We calculated the minimum direct gap and effective hole mass of 13 crystals of three elements with WC, using FLEUR, and list them in the table. The crystal structures had been relaxed beforehand with a different method, PBEsol.

| crystal | structure | minimum direct gap (eV) | hole mass (mₑ) |
|---|---|---|---|
| TiSiC2 | R3m | 1.358 | 1.328 |
| RbCaBr3 | cubic perovskite | 4.391 | 1.320 |
| LuScO3 | P3m1 | 3.927 | 0.854 |
| TiCoBi | half-Heusler | 1.639 | 0.664 |
| ZrNiGe | half-Heusler | 1.001 | 0.595 |
| LiCdCl3 | cubic perovskite | 2.680 | 0.539 |
| ScInN2 | C2/m | 1.196 | 0.535 |
| MgZnSe2 | P3m1 | 1.549 | 0.331 |
| CuAsS2 | P3m1 | 0.809 | 0.323 |
| Al2AsP | R3m | 2.126 | 0.277 |
| Ga2BP3 | P3m1 | 0.872 | 0.240 |
| Al2SbP | P-4m2 | 0.545 | 0.236 |
| Al2SbAs | P-4m2 | 0.637 | 0.189 |

Among these crystals, Al2SbP has the smallest minimum direct gap, 0.545 eV, and RbCaBr3 the largest, 4.391 eV. On the whole, the effective hole mass is larger where the minimum direct gap is larger, although the rule is not strict. Al2AsP and ZrNiGe provide a counterexample. The minimum direct gap of Al2AsP is larger (2.126 eV against 1.001 eV), but the effective hole mass of Al2AsP is smaller (0.277 mₑ against 0.595 mₑ).